## Calculated work function and density of states near the Fermi level for films that contain zinc

Listed are 11 films that contain zinc. For each, work function and density of states near the Fermi level were calculated with r2SCAN, using the unnamed plane-wave code. The calculations use structures previously relaxed with PBE.

```
crystal           crystal structure                     film  work function (eV)  DOS within 0.2 eV of the Fermi level (states/eV per atom)
Mg3Zn4Cu2O9(010)                  –  15 Å, Cu at the surface               5.638                                                      0.094
ZnPd(101)                    P4/mmm                   13.3 Å               4.646                                                      0.276
MnZnPd4(010)                 P2_1/m                    8.3 Å               4.524                                                      0.288
Zn2Cu5(11-20)                  R-3m                    6.6 Å               4.318                                                      0.371
ZnPb(110)                 CsCl type                   10.4 Å               4.022                                                      0.422
Na2Zn(101)                   I4/mcm                    4.5 Å               2.612                                                      0.428
Zn2NiPd(110)                   Pmmm                    4.3 Å               4.538                                                      0.439
ZnCuS2(11-20)                  P3m1                    7.5 Å               6.016                                                      0.449
ZnAgPt2(110)                 P4/mmm                    6.1 Å               4.914                                                      0.516
LaZnNiSi(100)                  Cmmm                   10.4 Å               3.607                                                      0.580
ZnCu2PbS4(100)                  I-4                   13.9 Å               5.594                                                      0.634
```

The largest value of density of states near the Fermi level belongs to ZnCu2PbS4(100) (0.634 states/eV per atom), the smallest to Mg3Zn4Cu2O9(010) (0.094 states/eV per atom). There is no evident relation between work function and density of states near the Fermi level among these crystals.